For 8 crystals of space group Amm2 that contain platinum, the table gives the transverse speed of sound, volume per atom and longitudinal speed of sound as calculated with MACE-MPA-0 in MACE 0.3.16.

<table>
<tr><th>crystal</th><th>transverse speed of sound (km/s)</th><th>volume per atom (Å³)</th><th>longitudinal speed of sound (km/s)</th></tr>
<tr><td>La2Cd3Pt3</td><td>1.33</td><td>23.6</td><td>2.8</td></tr>
<tr><td>Pd3PtSi4</td><td>2.58</td><td>14.2</td><td>5.1</td></tr>
<tr><td>Mn2Cu4PtSnS8</td><td>1.86</td><td>19.6</td><td>4.3</td></tr>
<tr><td>Mn2Fe3Ni3Pt4</td><td>2.58</td><td>13.4</td><td>4.7</td></tr>
<tr><td>Ni2PdPt3Si3</td><td>1.69</td><td>13.8</td><td>4.1</td></tr>
<tr><td>TiFe3NiPt</td><td>2.46</td><td>13.0</td><td>5.0</td></tr>
<tr><td>ScNbPt2</td><td>1.59</td><td>17.6</td><td>4.0</td></tr>
<tr><td>NiPt5SiGe3</td><td>1.99</td><td>15.7</td><td>4.2</td></tr>
</table>

At the top of the range for volume per atom stands La2Cd3Pt3 with 23.6 Å³. At the bottom stands TiFe3NiPt with 13.0 Å³. Most crystals that have a higher transverse speed of sound show a smaller volume per atom.

The tendency does not hold for NiPt5SiGe3 and Ni2PdPt3Si3. With 1.99 km/s against 1.69 km/s, NiPt5SiGe3 has the higher transverse speed of sound, yet its volume per atom (15.7 Å³) is larger than that of Ni2PdPt3Si3 (13.8 Å³). Averaging the volume per atom gives 14.0 Å³ over the 4 crystals that contain nickel and 18.8 Å³ over the others. Keep in mind that the calculations do not tell us which of these crystals can be made. Some of them exist only on paper.